**Product of resistivity and mean free path, minimum optical phonon frequency and maximum zone-centre phonon frequency without LO shift for a set of crystals of two elements**

Collected here are the product of resistivity and mean free path, minimum optical phonon frequency and maximum zone-centre phonon frequency without LO shift of 9 crystals of two elements, as obtained from LDA calculations in VASP 6.6.1.

```
crystal   structure  resistivity × mean free path (×10⁻¹⁶ Ω m²)  min. optical phonon at Γ (cm⁻¹)  max. phonon at Γ, no LO shift (cm⁻¹)
NiRu2         P-3m1                                       4.227                            111.0                                266.08
HfIr3    Cu3Au type                                       7.723                            138.1                                181.95
RhW          P4/mmm                                       7.443                            142.1                                185.04
TaW2         I4/mmm                                       9.266                            163.0                                211.85
VW             Cmmm                                       5.839                            224.1                                288.44
WSi2         I4/mmm                                      47.581                            265.5                                451.38
CoSi2      fluorite                                       9.079                            344.6                                348.08
LaH2       fluorite                                      16.530                            857.5                                981.22
LuH2       fluorite                                      13.535                           1024.2                               1231.22
```

On the whole, a larger product of resistivity and mean free path goes with a higher minimum optical phonon frequency in this table. Against this trend, HfIr3 has a larger product of resistivity and mean free path than VW (7.723 ×10⁻¹⁶ Ω m² and 5.839 ×10⁻¹⁶ Ω m²), but a minimum optical phonon frequency that is lower, 138.1 cm⁻¹ as opposed to 224.1 cm⁻¹. The product of resistivity and mean free path spans from 4.227 ×10⁻¹⁶ Ω m² for NiRu2 up to 47.581 ×10⁻¹⁶ Ω m² for WSi2.